Below are shear modulus, longitudinal speed of sound and volume per atom for 11 crystals that contain indium. These are calculated values, obtained with optB88-vdW in SIESTA 5.4.2.

```
crystal,structure,shear modulus (GPa),longitudinal speed of sound (km/s),volume per atom (Å³)
InAlN2,P-4m2,74,6.82,13.27
Y2InN3,P-3m1,88,6.48,14.22
GaInAs2,P-4m2,29,4.21,26.91
GaInSb2,P-4m2,21,3.60,33.50
Al3InN4,P-43m,96,8.22,11.94
AlIn3N4,P-43m,59,5.89,14.76
InBSbP,R3m,43,4.95,22.78
InP,zinc blende,30,4.72,26.86
Mg2InAgSe4,I-42m,13,3.86,27.91
Cs2InAgBr6,Fm-3m,10,2.94,34.58
In4Sb3P,P-43m,20,3.61,34.00
```

The volume per atom and the longitudinal speed of sound tend to move in opposite directions in this table. An exception: In4Sb3P has a larger volume per atom than GaInSb2 (34.00 Å³ against 33.50 Å³), yet its longitudinal speed of sound of 3.61 km/s is higher than the 3.60 km/s of GaInSb2. Of all crystals listed, Al3InN4 has the highest longitudinal speed of sound (8.22 km/s) and Cs2InAgBr6 the lowest (2.94 km/s).